# Results for crystals that contain indium: band gaps

We calculated the band gaps of 12 crystals that contain indium with DD-RSH-CAM, using VASP 6.6.1, and the results are given below. The geometries used here came from an earlier relaxation with HSE06. The mean atomic mass followed directly from the chemical formula.

```
crystal               band gap (eV)  mean atomic mass (u)
Na2InH4BrO4 (P4/nmm)          6.961                 25.73
Na2InH4O4F (P4/nmm)           8.398                 20.65
InBr (Cmcm)                   1.936                 97.36
AlInAs2 (P3m1)                1.275                 72.91
In2Ge2O7 (C2/m)               5.647                 44.26
InCl (Cmcm)                   2.392                 75.13
Na2InH4IO4 (P4/nmm)           6.223                 29.64
In2O3 (R-3c)                  3.588                 55.53
In2S3 (R-3c)                  1.468                 65.16
InGaZnO4 (R3m)                4.325                 44.85
AgInTe2 (I-42d)               1.089                119.47
Na2InH4ClO4 (P4/nmm)          7.669                 22.02
```

The band gap ranged from 1.089 eV for AgInTe2 to 8.398 eV for Na2InH4O4F. Crystals with a larger band gap mostly had a lower mean atomic mass. One exception was InBr: its band gap was larger than that of AlInAs2 (1.936 eV against 1.275 eV), yet its mean atomic mass was higher (97.36 u against 72.91 u). For Na2InH4ClO4 7.669 eV, Na2InH4BrO4 6.961 eV, Na2InH4IO4 6.223 eV, the band gap went down with each step down the group. Across the table, the 4 crystals that contain sodium had a mean band gap of 7.313 eV, and the others one of 2.715 eV.